We report the band gap and surface energy of 12 films with (11-20) faces. Each value was calculated with PBE, as implemented in GPAW 26.7.0.

```
crystal	crystal structure	film	band gap (eV)	surface energy (J/m²)
AlBN2(11-20)	R3m	7.2 Å	2.0	1.19
HgZnTe2(11-20)	R3m	6.8 Å	1.1	0.17
CoNiPt2Si2(11-20)	R3m	3.9 Å	0.0	1.73
WO3(11-20)	P6/mmm	8.7 Å	0.7	1.24
ZnCd2TeSe2(11-20)	P3m1	4.4 Å	2.0	0.20
AlIn2P3(11-20)	P3m1	4.1 Å	2.0	0.52
Li3P(11-20)	P6_3/mmc	4.2 Å	0.8	0.58
PtTeSe(11-20)	P-3m1	5.9 Å	0.0	0.65
HfAl(11-20)	WC type	9.2 Å	0.0	1.42
CdPt2Sn(11-20)	P-6m2	4.1 Å	0.0	0.92
TiTaSi2(11-20)	R-3m	7.2 Å	0.0	1.80
IrRu(11-20)	WC type	5.5 Å	0.0	3.21
```

IrRu(11-20) has the highest surface energy in the table, and HgZnTe2(11-20) has the lowest surface energy. The surface energy mostly decreases as the band gap increases.

The trend does not hold for AlBN2(11-20) and Li3P(11-20). Although the band gap of AlBN2(11-20) is larger (2.0 eV compared with 0.8 eV), its surface energy is higher, at 1.19 J/m² against 0.58 J/m². The comparison of WO3(11-20) with PtTeSe(11-20) gives another counterexample. Of the two, WO3(11-20) has the larger band gap, 0.7 eV against 0.0 eV. Its surface energy, however, is higher than that of PtTeSe(11-20), 1.24 J/m² against 0.65 J/m². Averaged over the 3 crystals that contain tellurium, the surface energy is 0.34 J/m², against 1.40 J/m² for the other crystals.